Table: gap between filled and empty levels, defect formation energy, outward shift of the neighbours and maximum shift of a host atom of point defects in crystals that contain tellurium

The table below lists the gap between filled and empty levels, defect formation energy, outward shift of the neighbours and maximum shift of a host atom of 9 point defects in crystals that contain tellurium, calculated with PBEsol in the unnamed code.

| crystal | crystal structure | defect | gap between filled and empty levels (eV) | defect formation energy (eV) | mean outward shift of neighbours (Å) | max. shift of a host atom (Å) |
|---|---|---|---|---|---|---|
| Pb6Te2Se3S | P3m1 | S-on-Se antisite (site 1 of 3), cell of 48 atoms | 0.31 | 0.0 | -0.059 | 0.1 |
| MgZnHgTe3 | P3m1 | Mg-on-Zn antisite, cell of 24 atoms | 0.47 | -0.9 | 0.106 | 0.1 |
| MoTeSe | – | Te vacancy (site 2 of 2), sheet, cell of 35 atoms | 0.00 | 1.9 | 0.103 | 0.1 |
| Zn5Te2Se2S | R3m | Zn vacancy (next to 4 Te), cell of 29 atoms | 0.00 | 1.6 | -0.267 | 0.3 |
| Ge2TeS | Pm | Te vacancy, cell of 31 atoms | 0.17 | 1.5 | -0.145 | 0.5 |
| Zn5CdTeSe5 | Cm | Te-on-Zn antisite (site 2 of 5), cell of 36 atoms | 0.28 | 3.1 | 0.273 | 0.6 |
| Zn3Cd2Te2S3 | R3m | Te vacancy (site 2 of 2), cell of 29 atoms | 0.72 | 2.9 | -0.240 | 1.0 |
| MgZn2Te3 | Cm | Te vacancy (site 1 of 6), cell of 35 atoms | 1.40 | 3.1 | -0.006 | 1.2 |
| Cd3Hg3Te4Se2 | Cm | Se vacancy (site 1 of 2), cell of 23 atoms | 0.33 | 1.9 | -0.044 | 1.6 |

The largest outward shift of the neighbours here is that of the Te-on-Zn antisite in Zn5CdTeSe5, 0.273 Å, and the smallest is found for the Zn vacancy in Zn5Te2Se2S, -0.267 Å. In this table there is no clear relation between the outward shift of the neighbours and the defect formation energy. The mean outward shift of the neighbours is -0.178 Å among the 4 crystals that contain sulfur and 0.086 Å among the remainder. All defects are neutral, and their energies refer to atoms exchanged with the pure elements.